Table of density, minimum direct gap and volume per atom for crystals that contain selenium

Tblite 0.8.0 was used with GFN1-xTB to calculate the density, minimum direct gap and volume per atom of the 13 crystals that contain selenium tabulated below. Mean atomic mass depends only on the formula, so it is listed as given rather than computed. Not every crystal in this data set has necessarily been made. The calculations do not settle that question, and some entries are purely theoretical.

```
crystal,structure,density (g/cm³),minimum direct gap (eV),mean atomic mass (u),volume per atom (Å³)
WMoSe4,Pmma,8.53,1.4,99.28,19.3
W4SeS7,R3m,8.41,2.1,86.56,17.1
W4Se5S3,Pm,9.40,1.6,102.20,18.0
W4SeS7,P3m1,8.33,1.5,86.56,17.3
WMo3Se8,Imm2,7.74,1.2,91.95,19.7
WMo3Se7S,P3m1,7.52,0.7,88.05,19.4
W2MoSe3S3,Cm,8.15,1.7,88.52,18.0
W3MoSe8,Imm2,9.30,1.5,106.60,19.0
W3MoSe8,P-6m2,9.30,1.3,106.60,19.0
W2Mo2Se3S5,P3m1,7.33,0.7,79.73,18.1
WMo3TeSe7,P3m1,8.14,1.3,96.01,19.6
W2Mo2SeS7,P3m1,6.83,1.3,71.91,17.5
WMoSe3S,Cm,8.17,1.5,91.46,18.6
```

There is a broad tendency for a higher mean atomic mass to go with a higher density. WMo3Se8 and W4SeS7 (R3m) go against this tendency. The mean atomic mass of WMo3Se8 is higher (91.95 u compared with 86.56 u), but its density, at 7.74 g/cm³, is lower than the 8.41 g/cm³ of W4SeS7 (R3m). WMo3Se8 is less dense than W4SeS7 (R3m) although its atoms are heavier, because they take up more room: 19.7 Å³ per atom against 17.1 Å³. Of the crystals listed, W2Mo2SeS7 has the lowest density (6.83 g/cm³) and W4Se5S3 the highest (9.40 g/cm³).